# Calculated electron affinity, ionisation energy and minimum direct gap of films that contain titanium

This table covers 12 films that contain titanium. Its columns give the electron affinity, ionisation energy and minimum direct gap, computed with PBE using CP2K 2026.2. All structures had already been relaxed with PBEsol. The values here were calculated on those structures.

\begin{tabular}{lrrrrr}
\hline
crystal & crystal structure & film & electron affinity (eV) & ionisation energy (eV) & minimum direct gap (eV) \\
\hline
CsRbTiF6(11-20) & P3m1 & 9.1 Å & 3.43 & 7.9 & 4.43 \\
Sc2TiSiO7(010) & Cm & 13.0 Å & 2.43 & 6.2 & 3.83 \\
ZrTiO4(100) & C2/m & 6.1 Å & 4.07 & 7.7 & 3.65 \\
TiSiO4(100) & Cmmm & 6.2 Å & 4.56 & 7.8 & 3.48 \\
TiO2(100) & rutile & 4.6 Å & 4.75 & 8.0 & 3.24 \\
SrTiO3(100) & I4/mcm & 11.0 Å & 3.67 & 6.2 & 2.58 \\
HfTiO4(100) & P2\_1 & 14.6 Å & 4.99 & 7.3 & 2.31 \\
BaSrTiO4(100) & I4mm & 9.8 Å & 1.98 & 3.7 & 2.03 \\
TiAg4S4(100) & I-42m & 11.8 Å & 4.79 & 5.7 & 0.94 \\
TiSiC2(11-20) & P6\_3mc & 6.4 Å & 3.64 & 4.5 & 0.88 \\
Ti2SiO3(11-20) & – & 8 Å, Si at the surface & 3.93 & 4.3 & 0.38 \\
TiSnSe4(110) & Imma & 7.8 Å & 5.40 & 5.7 & 0.28 \\
\hline
\end{tabular}

In the table, TiO2(100) has the highest ionisation energy. That value is 8.0 eV. At the other end sits BaSrTiO4(100), with 3.7 eV. Now compare the minimum direct gap with the ionisation energy. Crystals whose minimum direct gap is larger mostly have a higher ionisation energy too. This is a tendency, not a strict rule. Not every pair follows this. For BaSrTiO4(100), the minimum direct gap is 2.03 eV, above the 0.28 eV of TiSnSe4(110). But the ionisation energy of BaSrTiO4(100) is 3.7 eV, which is lower than the 5.7 eV of TiSnSe4(110).